For 9 crystals that contain cobalt, the longitudinal speed of sound, minimum optical phonon frequency and transverse speed of sound were calculated with MACE-MPA-0, using MACE. The results are given in the following table.

| crystal | structure | longitudinal speed of sound (km/s) | min. optical phonon at Γ (cm⁻¹) | transverse speed of sound (km/s) |
|---|---|---|---|---|
| CrFeCo2N4 | Cm | 4.7 | 54 | 2.5 |
| Co2W2BP | Pmn2_1 | 6.3 | 104 | 3.2 |
| NbFeCoSi | F-43m | 6.9 | 196 | 3.0 |
| TiTaAl3Co3 | R-3m | 5.5 | -67 | 2.9 |
| FeCoNi | Imm2 | 5.6 | 145 | 2.9 |
| Co5PdSi5Ge | Pmm2 | 5.7 | 63 | 2.9 |
| Co5NiSi3 | Amm2 | 6.4 | 85 | 3.1 |
| Nb2Co5Ir | Amm2 | 6.0 | 102 | 3.1 |
| CoRu2Si6 | Immm | 6.8 | 129 | 3.3 |

A higher longitudinal speed of sound mostly goes together with a higher minimum optical phonon frequency in this table. One departure from this concerns Co5NiSi3 and FeCoNi. Although the longitudinal speed of sound of Co5NiSi3 is higher, at 6.4 km/s against 5.6 km/s, its minimum optical phonon frequency is lower, at 85 cm⁻¹ against 145 cm⁻¹. The highest minimum optical phonon frequency in the table is that of NbFeCoSi, at 196 cm⁻¹, and the lowest is that of TiTaAl3Co3, at -67 cm⁻¹. A mean minimum optical phonon frequency of 132 cm⁻¹ is found for the 3 crystals that contain iron, and one of 69 cm⁻¹ for the others. Any negative value among the phonon frequencies below stands for an imaginary frequency. It follows that the structure is not stable in this arrangement.